The table below summarises the volume per atom, density and Debye temperature of 7 crystals that contain aluminium. All values were obtained from PET-MAD-S 1.6 calculations performed in UPET.

\begin{tabular}{lrrr}
\hline
crystal & volume per atom (Å³) & density (g/cm³) & elastic Debye temperature (K) \\
\hline
AlGa2Au3Te6 (Cm) & 30.75 & 6.853 & 156.6 \\
Al2InSbN4 (Pm) & 13.39 & 5.374 & 365.4 \\
AlCuO2 (P6\_3/mmc) & 9.92 & 5.125 & 657.5 \\
Al4Cd2Se7S (R3m) & 22.41 & 4.857 & 288.1 \\
Al3Ga2InSb4P2 (C2) & 26.87 & 4.553 & 292.1 \\
Li2ZnAl (F-43m) & 14.74 & 2.993 & 503.0 \\
LiAl (Fd-3m) & 15.89 & 1.772 & 604.8 \\
\hline
\end{tabular}

- Across the table, the Debye temperature spans from 156.6 K in AlGa2Au3Te6 up to 657.5 K in AlCuO2.
- The Debye temperature and the volume per atom broadly move in opposite directions: where the former is higher, the latter is usually smaller.
- LiAl and Al2InSbN4 run counter to this tendency. The Debye temperature of LiAl (604.8 K) exceeds that of Al2InSbN4 (365.4 K), whereas the volume per atom of LiAl (15.89 Å³) is larger than that of Al2InSbN4 (13.39 Å³).

Calculations of this kind do not establish whether all of these crystals can be synthesised, and some exist only on paper.